Calculated ionisation energy and minimum direct gap for films with (0001) faces

The following table gives calculated values of ionisation energy and minimum direct gap for 9 films with (0001) faces. All calculations used HSE06 and were run in VASP 6.6.1. The crystal structures were relaxed beforehand with PBE.

| crystal | crystal structure | film | ionisation energy (eV) | minimum direct gap (eV) |
|---|---|---|---|---|
| Ge(0001) | P6_3/mmc | 16.8 Å, H-capped | 4.57 | 0.53 |
| K3P(0001) | P6_3/mmc | 10.1 Å | 2.38 | 0.81 |
| Sn3N4(0001) | P6_3/m | 6.9 Å | 6.57 | 1.20 |
| Cu3AgO2(0001) | R-3m | 12.3 Å | 6.18 | 2.12 |
| GeO2(0001) | P3_121 | 5.8 Å | 9.37 | 3.50 |
| Si3N4(0001) | P6_3/m | 5.9 Å | 7.00 | 3.57 |
| MgO(0001) | P6_3/mmc | 12.7 Å | 6.67 | 4.83 |
| Al2O3(0001) | R-3c | 4.4 Å | 6.75 | 4.85 |
| SiO2(0001) | P3_221 | 9.2 Å | 9.62 | 5.28 |

The largest minimum direct gap in the table belongs to SiO2(0001), with 5.28 eV. The smallest belongs to Ge(0001), with 0.53 eV. The minimum direct gap and the ionisation energy tend to rise together: where the minimum direct gap is larger, the ionisation energy is usually higher too. An exception: MgO(0001) has a larger minimum direct gap than GeO2(0001) (4.83 eV and 3.50 eV), but the ionisation energy of MgO(0001), 6.67 eV, is lower than that of GeO2(0001), 9.37 eV. For the 5 entries that contain oxygen, the minimum direct gap averages 4.12 eV. For all other entries it averages 1.53 eV.